Below you will find 18 crystals of space group Cm with their maximum zone-centre phonon frequency without LO shift and Poisson's ratio, all of them computed with PET-MAD-S 1.6 in UPET.

```
crystal      max. phonon at Γ, no LO shift (cm⁻¹)  Poisson's ratio
TaWCN                                         610           0.2271
BaSrMg2                                       192           0.2822
Mg7Te5SeS                                     330           0.3341
AlGa2In3P6                                    418           0.2689
TaNb3AsP3                                     378           0.2548
TiTaCN                                        658           0.2387
GaIn4Sb5                                      199           0.2808
WMoSbP3                                       434           0.2026
VGaSb4Se10                                    343           0.2166
AlGaIn4P6                                     405           0.2766
Cd4TeSe2S                                     258           0.3604
Cs2Rb2Se3S3                                   447           0.2600
Al8As5P3                                      450           0.2533
HfMoAs4                                       258           0.2455
Zr3Ti3C2N4                                    625           0.2150
Hg4TeS3                                       263           0.3779
GaIn2As2P                                     335           0.2762
ZnGaAgSe3                                     258           0.3350
```

Crystals with a higher maximum zone-centre phonon frequency without LO shift mostly have a lower Poisson's ratio. Compare AlGaIn4P6 and HfMoAs4: the maximum zone-centre phonon frequency without LO shift is higher for AlGaIn4P6 (405 cm⁻¹, against 258 cm⁻¹), but the Poisson's ratio is higher (0.2766, against 0.2455). Cs2Rb2Se3S3 and VGaSb4Se10 go against the tendency as well: Cs2Rb2Se3S3 has the higher maximum zone-centre phonon frequency without LO shift (447 cm⁻¹ against 343 cm⁻¹), yet its Poisson's ratio of 0.2600 is higher than the 0.2166 of VGaSb4Se10.